This section treats 12 crystals that contain lithium. The table gives their mean nearest-neighbour distance, formation energy and density, each computed with PBEsol in VASP.

```json
[
  {"crystal": "Li2ZrWO6 (R3)", "mean nearest-neighbour distance (Å)": 1.95, "formation energy (eV/atom)": -2.6437, "density (g/cm³)": 5.97},
  {"crystal": "Li3NbCo2O6 (C2/m)", "mean nearest-neighbour distance (Å)": 1.98, "formation energy (eV/atom)": -1.8318, "density (g/cm³)": 4.93},
  {"crystal": "NaLi7O4 (P-43m)", "mean nearest-neighbour distance (Å)": 2.02, "formation energy (eV/atom)": -1.7481, "density (g/cm³)": 2.11},
  {"crystal": "Li2BiSbO6 (P4/m)", "mean nearest-neighbour distance (Å)": 2.07, "formation energy (eV/atom)": -1.3598, "density (g/cm³)": 6.06},
  {"crystal": "K4Li4TeS3 (I4mm)", "mean nearest-neighbour distance (Å)": 2.77, "formation energy (eV/atom)": -1.1832, "density (g/cm³)": 2.44},
  {"crystal": "Li2SnCl6 (Fm-3m)", "mean nearest-neighbour distance (Å)": 2.65, "formation energy (eV/atom)": -1.1778, "density (g/cm³)": 2.54},
  {"crystal": "Ba4LiAuPt2As4 (Imm2)", "mean nearest-neighbour distance (Å)": 2.80, "formation energy (eV/atom)": -0.9672, "density (g/cm³)": 7.78},
  {"crystal": "Li4Sb3Br3 (Cm)", "mean nearest-neighbour distance (Å)": 2.61, "formation energy (eV/atom)": -0.8430, "density (g/cm³)": 3.78},
  {"crystal": "LiGaSnS4 (I-4)", "mean nearest-neighbour distance (Å)": 2.32, "formation energy (eV/atom)": -0.7344, "density (g/cm³)": 3.38},
  {"crystal": "Li2Pt (P6/mmm)", "mean nearest-neighbour distance (Å)": 2.48, "formation energy (eV/atom)": -0.4917, "density (g/cm³)": 8.82},
  {"crystal": "LiIn2Ag (F-43m)", "mean nearest-neighbour distance (Å)": 2.95, "formation energy (eV/atom)": -0.1421, "density (g/cm³)": 7.25},
  {"crystal": "Li7Mg (Im-3m)", "mean nearest-neighbour distance (Å)": 2.96, "formation energy (eV/atom)": -0.0183, "density (g/cm³)": 0.76}
]
```

For the mean nearest-neighbour distance, Li7Mg marks the upper end of the table at 2.96 Å, and Li2ZrWO6 marks the lower end at 1.95 Å. The mean nearest-neighbour distance and the formation energy largely move together: where the mean nearest-neighbour distance is larger, the formation energy is usually higher too. Compare K4Li4TeS3 with LiGaSnS4. The mean nearest-neighbour distance of K4Li4TeS3 is larger (2.77 Å against 2.32 Å), while its formation energy is lower (-1.1832 eV/atom against -0.7344 eV/atom).